### Minimum direct gap and formation energy across crystals that contain vanadium

This brief covers 13 crystals that contain vanadium. Their minimum direct gap and formation energy, as listed in the table, were calculated with r2SCAN in GPAW 26.7.0.

```
crystal,minimum direct gap (eV),formation energy (eV/atom)
VCu3O4 (I-42m),0.55,-1.312
Ta3VS10 (Amm2),0.63,-0.742
Na3VSe4 (I-43m),0.88,-1.090
VAg3O4 (I-42m),1.09,-1.200
VFeSb (half-Heusler),1.23,-0.126
Li7VAs4 (C2/c),1.27,-0.774
Nb2VPO10 (Pm),1.34,-2.389
Ta2NbVO10 (Pm),1.89,-2.768
Mg2VInO6 (Cc),2.46,-2.419
NbVO5 (Cc),2.49,-2.661
NbVBi2O8 (I-4m2),2.98,-2.142
Cs2BaV4O12 (P4/mmm),3.08,-2.671
Na3VO4 (I-42m),4.51,-2.296
```

Of all entries, the minimum direct gap is largest for Na3VO4, at 4.51 eV, and smallest for VCu3O4, at 0.55 eV. As a rule, though not without exception, the crystals with a higher formation energy show a smaller minimum direct gap. The tendency does not hold for Na3VO4 and Ta2NbVO10. Although Na3VO4 has a higher formation energy (-2.296 eV/atom, against -2.768 eV/atom for Ta2NbVO10), its minimum direct gap of 4.51 eV is larger than the 1.89 eV of Ta2NbVO10. The comparison of VFeSb with VCu3O4 yields a further exception. Of the two, VFeSb has the higher formation energy, -0.126 eV/atom as opposed to -1.312 eV/atom. Its minimum direct gap, however, is larger: 1.23 eV for VFeSb against 0.55 eV for VCu3O4. A mean minimum direct gap of 2.27 eV is found for the 9 entries that contain oxygen, as against 1.00 eV for the others.